For 6 crystals that contain arsenic, the maximum atomic spin moment and density of states near the Fermi level were computed with AM05 using VASP, and the results are given in the table. The calculations start from structures previously relaxed with PBEsol. No calculation is involved in the mean atomic mass, which is obtained from the formula of each crystal.

```
crystal   structure  max. spin moment of an atom (μB)  mean atomic mass (u)  DOS within 0.2 eV of the Fermi level (states/eV per atom)
BaMn2As2     I4/mmm                              1.85                    79                                                      0.726
BaCo2As2     I4/mmm                              0.06                    81                                                      0.950
VMnAs2        P-3m1                              2.40                    64                                                      0.809
Fe2AsBr        R-3m                              1.99                    67                                                      1.420
KFe2As2      I4/mmm                              0.78                    60                                                      0.861
Mn2AsCl        P3m1                              4.16                    55                                                      0.866
```

In most cases, a crystal with a higher mean atomic mass than another has the smaller maximum atomic spin moment of the two. The tendency does not hold for Fe2AsBr and KFe2As2: Fe2AsBr has the higher mean atomic mass of the two, 67 u against 60 u, but its maximum atomic spin moment, 1.99 μB, is larger than that of KFe2As2, 0.78 μB. Averaged over the 3 crystals that contain manganese, the maximum atomic spin moment is 2.80 μB. The remaining crystals give a mean of 0.94 μB. The largest maximum atomic spin moment belongs to Mn2AsCl (4.16 μB), the smallest to BaCo2As2 (0.06 μB).